### Lattice parameter b and volume per atom across crystals of space group Pm that contain silicon

Here are the lattice parameter b and volume per atom of 9 crystals of space group Pm that contain silicon, as obtained from r2SCAN calculations with GPAW.

```
crystal      b (Å)  volume per atom (Å³)
Ni2PdPtSi4   3.445                 13.58
Ti3PtSi4     3.711                 14.79
SiGe2        3.963                 21.92
Si5Ge11      3.956                 21.93
Pd3PtSi2Ge2  3.568                 15.60
Hf2NbNiSi4   3.736                 15.83
Zr2TiPdSi4   3.736                 16.25
Ta5Pt3Si8    3.535                 15.14
Si2Ge11Sn3   4.109                 24.65
```

There is a tendency for the volume per atom to be larger where the lattice parameter b is larger. Ti3PtSi4 has a larger lattice parameter b than Pd3PtSi2Ge2 (3.711 Å vs. 3.568 Å), yet the volume per atom of Ti3PtSi4 is smaller: 14.79 Å³ vs. 15.60 Å³. Ni2PdPtSi4 sits at the low end with a volume per atom of 13.58 Å³, and Si2Ge11Sn3 at the high end with 24.65 Å³.